## Table of computed ionisation energy, electron affinity, surface energy and band gap for films with (010) faces that contain oxygen

Below we give the ionisation energy, electron affinity, surface energy and band gap for 9 films with (010) faces that contain oxygen, as calculated with PBE in VASP 6.6.1.

```
crystal	crystal structure	film	ionisation energy (eV)	electron affinity (eV)	surface energy (J/m²)	band gap (eV)
GeO2(010)	Pbcn	5.4 Å	7.722	6.179	0.99	1.54
TiGeO4(010)	Cmmm	6.5 Å	7.829	6.043	0.57	1.79
ZrHfTi2O8(010)	Imm2	10.1 Å	7.112	5.348	0.76	1.76
ZnWO4(010)	P2/c	11.6 Å	7.241	4.234	0.26	3.01
NaCuO2(010)	C2/m	6.9 Å	4.147	3.721	1.57	0.43
ZrHf3O8(010)	Cmmm	6.9 Å	7.464	3.685	0.75	3.78
Ca2PbO4(010)	Pbam	14.9 Å	5.126	3.597	0.98	1.53
TeO2(010)	P2_12_12_1	7.7 Å	5.865	2.819	0.27	3.05
ZrTiPb2O6(010)	Amm2	8.0 Å	5.120	2.570	0.59	2.55
```

A larger band gap mostly goes with a lower surface energy in this set. One exception is ZrHf3O8(010): its band gap is larger than that of TiGeO4(010) (3.78 eV against 1.79 eV), yet its surface energy is higher (0.75 J/m² against 0.57 J/m²). With 1.57 J/m², NaCuO2(010) reaches the highest surface energy of the set. ZnWO4(010) marks the other end with 0.26 J/m².